### Volume per atom, minimum direct gap and effective hole mass of crystals that contain tellurium

For 9 crystals that contain tellurium, the volume per atom, minimum direct gap and effective hole mass were calculated with SG4 in VASP 6.6.1, and the results are collected in the table.

```
crystal,volume per atom (Å³),minimum direct gap (eV),hole mass (mₑ)
Bi2TeO6 (Cmce),13.4,1.37,2.70
LiAl2AgTe4 (I-4),29.5,1.82,0.37
NaAl2AgTe4 (I-4),31.6,1.47,0.37
MgZnCd2Te4 (Amm2),32.3,1.02,0.21
MgCd4Te5 (R3m),34.0,0.93,0.21
AlAgTe2 (P-4m2),29.8,0.61,0.20
ZnTe (zinc blende),27.9,1.30,0.19
Zn2GaAgTe4 (I-42m),28.8,0.79,0.18
ZnTe (P6_422),24.9,0.52,0.12
```

The effective hole mass ranges from 0.12 mₑ for ZnTe (P6_422) to 2.70 mₑ for Bi2TeO6. On the whole, the minimum direct gap and the effective hole mass rise together: where the minimum direct gap is larger, the effective hole mass is mostly larger too. ZnTe (zinc blende) and MgCd4Te5 go against this tendency. The minimum direct gap of ZnTe (zinc blende) is larger (1.30 eV against 0.93 eV), while its effective hole mass is smaller: 0.19 mₑ against 0.21 mₑ.